We calculated outward shift of the neighbours, maximum shift of a host atom, defect formation energy and density of states near the Fermi level for 7 point defects in crystals that contain palladium with LDA. The unnamed code was used for all runs. The results are listed below.

| crystal | crystal structure | defect | mean outward shift of neighbours (Å) | max. shift of a host atom (Å) | defect formation energy (eV) | DOS within 0.4 eV of the Fermi level (states/eV per atom) |
|---|---|---|---|---|---|---|
| PdPtSiGe | Pm | Ge vacancy (next to 2 Pd, 4 Pt and 2 Si), cell of 31 atoms | −0.03 | 0.11 | 1.2 | 0.26 |
| NiPdSi | P-62m | Si-on-Ni antisite, cell of 27 atoms | 0.21 | 0.25 | 2.5 | 0.27 |
| CoPd2RuSi8 | P2/m | Co-on-Pd antisite (site 1 of 2), cell of 24 atoms | −0.12 | 0.15 | −0.4 | 0.33 |
| Cu3Au4PdSn4 | C2/m | Pd-on-Cu antisite (site 1 of 3), cell of 36 atoms | 0.03 | 0.17 | −0.7 | 0.34 |
| Co3PdSi8 | Cmmm | Si vacancy (next to 4 Co and 6 Si), cell of 23 atoms | −0.01 | 0.15 | 2.7 | 0.38 |
| Pd2Si | P-62m | Pd-on-Si antisite (site 2 of 2), cell of 27 atoms | 0.12 | 0.28 | 1.9 | 0.39 |
| CoPdTe4 | P2/m | Pd vacancy, cell of 23 atoms | −0.02 | 0.16 | 1.7 | 0.52 |

In most cases, the crystal with the larger outward shift of the neighbours also has the larger maximum shift of a host atom. Compare the Ge vacancy in PdPtSiGe with the Co-on-Pd antisite in CoPd2RuSi8. The outward shift of the neighbours is −0.03 Å for the Ge vacancy in PdPtSiGe and −0.12 Å for the Co-on-Pd antisite in CoPd2RuSi8. The maximum shift of a host atom is 0.11 Å for the Ge vacancy in PdPtSiGe and 0.15 Å for the Co-on-Pd antisite in CoPd2RuSi8, so the Ge vacancy in PdPtSiGe has the smaller maximum shift of a host atom despite its larger outward shift of the neighbours. The maximum shift of a host atom ranges from 0.11 Å for the Ge vacancy in PdPtSiGe to 0.28 Å for the Pd-on-Si antisite in Pd2Si. Only neutral defects are considered. The reference for exchanged atoms is the pure elements.